For 6 crystals that contain carbon, the effective electron mass and band gap were computed with PBE+rVV10L using VASP, and the results are given in the table. For the relaxation of the structures, which was done first, PBEsol was used. Values of the mean atomic mass come from the chemical formula alone and are not outputs of the calculations.

```
crystal,structure,mean atomic mass (u),electron mass (mₑ),band gap (eV)
Ge2CO6,C2,28.14,0.5,3.7
SiC,P6_3mc,20.05,0.4,2.2
Sn2CO6,C2,38.38,0.3,1.4
HfSi5C6,P3m1,32.58,0.9,1.0
ZrSiC2,R3m,35.83,0.5,1.0
Si5SnC6,P3m1,27.60,0.4,0.6
```

The largest band gap belongs to Ge2CO6 (3.7 eV), the smallest to Si5SnC6 (0.6 eV). For the crystals listed, the band gap varies without any clear dependence on the mean atomic mass. A similar mean atomic mass, 28.14 u for Ge2CO6 and 27.60 u for Si5SnC6, does not imply a similar band gap here, since the values are 3.7 eV and 0.6 eV.